### Computed maximum gap near the Fermi level and outward shift of the neighbours across point defects in crystals that contain oxygen

For 9 point defects in crystals that contain oxygen, the table gives the maximum gap near the Fermi level and outward shift of the neighbours. These are calculated values, obtained with r2SCAN in VASP.

| crystal | crystal structure | defect | max. gap near the Fermi level (eV) | mean outward shift of neighbours (Å) |
|---|---|---|---|---|
| Ba2CaWO6 | I4/m | Ba vacancy, cell of 29 atoms | 2.83 | 0.1 |
| Zr2HfTiO8 | Cm | O vacancy (site 7 of 8), cell of 35 atoms | 2.96 | 0.0 |
| GeSnO4 | Cmmm | Ge vacancy, cell of 23 atoms | 1.89 | 0.2 |
| Hf2SiSnO8 | Cmm2 | Si-on-Hf antisite (site 1 of 2), cell of 24 atoms | 2.95 | -0.2 |
| Al2O3 | C2/m | Al vacancy (4-fold site), cell of 29 atoms | 4.36 | 0.1 |
| MgZnO2 | P3m1 | O vacancy (site 4 of 6), cell of 35 atoms | 1.43 | -0.1 |
| AgCNO | R3m | N vacancy, cell of 31 atoms | 2.31 | -0.8 |
| Li2TaNbO6 | R3 | Nb-on-Li antisite (site 2 of 2), cell of 40 atoms | 2.80 | 0.0 |
| AlGaIn2O6 | P-6m2 | Ga-on-In antisite, cell of 30 atoms | 2.35 | -0.1 |

The outward shift of the neighbours does not appear to depend in any clear way on the maximum gap near the Fermi level for these crystals. A similar maximum gap near the Fermi level does not guarantee a similar outward shift of the neighbours. Compare the N vacancy in AgCNO (2.31 eV, -0.8 Å) with the Ga-on-In antisite in AlGaIn2O6 (2.35 eV, -0.1 Å). Of all entries, the Al vacancy in Al2O3 has the largest maximum gap near the Fermi level (4.36 eV) and the O vacancy in MgZnO2 has the smallest maximum gap near the Fermi level (1.43 eV).